**Crystals that contain silicon: minimum direct gaps**

Below are the minimum direct gaps of 11 crystals that contain silicon. The values come from r2SCAN calculations done in VASP 6.6.1, not from measurement. Before these calculations, the structures had been relaxed with PBEsol. Unlike the other columns, the mean atomic mass is simply worked out from the formula.

```
crystal             mean atomic mass (u)  minimum direct gap (eV)
ZrSiO4 (R-3m)                      30.55                    1.969
Si4SnC5 (I-4)                      29.11                    2.495
SiGeO4 (Cmmm)                      27.45                    3.841
HfSiGePbO8 (Imm2)                  51.20                    1.262
In4Si3O12 (I-43d)                  38.71                    1.991
Hf2SiPbO8 (P3m1)                   60.02                    1.716
K2SiSnCO7 (P2_1/m)                 29.08                    3.981
GeSiC2 (P3m1)                      31.18                    3.484
Si3C3N8 (P-6)                      16.60                    2.838
Si9Sn (I-4m2)                      37.15                    0.448
V4Co4SiGe3 (P-43m)                 57.12                    1.196
```

The largest minimum direct gap belongs to K2SiSnCO7, at 3.981 eV. The smallest belongs to Si9Sn, at 0.448 eV. In most cases, the crystal with the higher mean atomic mass has the smaller minimum direct gap.

Against the tendency, the minimum direct gap of Hf2SiPbO8 is larger than that of Si9Sn (1.716 eV against 0.448 eV), even though Hf2SiPbO8 has the higher mean atomic mass (60.02 u against 37.15 u). Compare Si4SnC5 (mean atomic mass 29.11 u, minimum direct gap 2.495 eV) with K2SiSnCO7 (mean atomic mass 29.08 u, minimum direct gap 3.981 eV): close in the first, clearly apart in the second. Splitting the table helps here: 4 crystals contain carbon, with a mean minimum direct gap of 3.200 eV, while the other crystals average 1.775 eV.